Computed band gaps of crystals that contain tellurium

The table lists the band gaps of 10 crystals that contain tellurium, calculated with DD-r2SCANH in VASP. All structures had previously been relaxed with HSE06+D3. No calculation is needed for the mean atomic mass, which is fixed by the formula.

| crystal | structure | mean atomic mass (u) | band gap (eV) |
|---|---|---|---|
| Bi2Te2Se | R-3m | 150.43 | 0.658 |
| Mg2In2Te2S3 | P-3m1 | 69.96 | 2.285 |
| Te2C | Pnma | 89.07 | 2.025 |
| Te2C | rutile | 89.07 | 2.493 |
| Te2C | Pa-3 | 89.07 | 2.739 |
| Bi2TeSe2 | R-3m | 140.70 | 1.296 |
| Te2C | P4_2/mnm | 89.07 | 2.190 |
| TeH5C5N3 | P-1 | 16.77 | 2.894 |
| Mg2Al2Te2S3 | P-3m1 | 50.44 | 3.504 |
| Mg2Ga2Te2S3 | P-3m1 | 59.94 | 2.363 |

At 3.504 eV, the band gap of Mg2Al2Te2S3 is the largest in the set. The band gap of Bi2Te2Se, 0.658 eV, is the smallest. The band gap mostly decreases as the mean atomic mass increases, with some exceptions. Compare Te2C (Pa-3) and Mg2In2Te2S3: the mean atomic mass is 89.07 u for Te2C (Pa-3) and 69.96 u for Mg2In2Te2S3, so Te2C (Pa-3) has the higher mean atomic mass. Its band gap is nevertheless larger, at 2.739 eV against 2.285 eV. Moving down the group in Mg2Al2Te2S3 3.504 eV, Mg2Ga2Te2S3 2.363 eV, Mg2In2Te2S3 2.285 eV, the band gap drops steadily.